**The density and maximum zone-centre phonon frequency without LO shift of crystals of space group P-6m2, as calculated**

The following table holds calculated values of the density and maximum zone-centre phonon frequency without LO shift for 8 crystals of space group P-6m2. The calculations were done with MACE-MPA-0 in MACE.

```json
[
  {"crystal": "EuAlGe", "density (g/cm³)": 5.9, "max. phonon at Γ, no LO shift (cm⁻¹)": 330},
  {"crystal": "Na2NbAuO4", "density (g/cm³)": 5.3, "max. phonon at Γ, no LO shift (cm⁻¹)": 791},
  {"crystal": "Y5GaN6", "density (g/cm³)": 5.0, "max. phonon at Γ, no LO shift (cm⁻¹)": 604},
  {"crystal": "Sc2InCuO4", "density (g/cm³)": 5.0, "max. phonon at Γ, no LO shift (cm⁻¹)": 697},
  {"crystal": "LiScO2", "density (g/cm³)": 3.0, "max. phonon at Γ, no LO shift (cm⁻¹)": 460},
  {"crystal": "Mg4As2Se", "density (g/cm³)": 2.8, "max. phonon at Γ, no LO shift (cm⁻¹)": 422},
  {"crystal": "CaAlSi", "density (g/cm³)": 2.4, "max. phonon at Γ, no LO shift (cm⁻¹)": 435},
  {"crystal": "MgBe3", "density (g/cm³)": 1.9, "max. phonon at Γ, no LO shift (cm⁻¹)": 579}
]
```

The maximum zone-centre phonon frequency without LO shift is highest for Na2NbAuO4 (791 cm⁻¹) and lowest for EuAlGe (330 cm⁻¹). Within this table, the maximum zone-centre phonon frequency without LO shift gives no clear indication of the density. Averaged over the 3 crystals that contain oxygen, the maximum zone-centre phonon frequency without LO shift comes to 649 cm⁻¹. The other crystals give a mean of 474 cm⁻¹.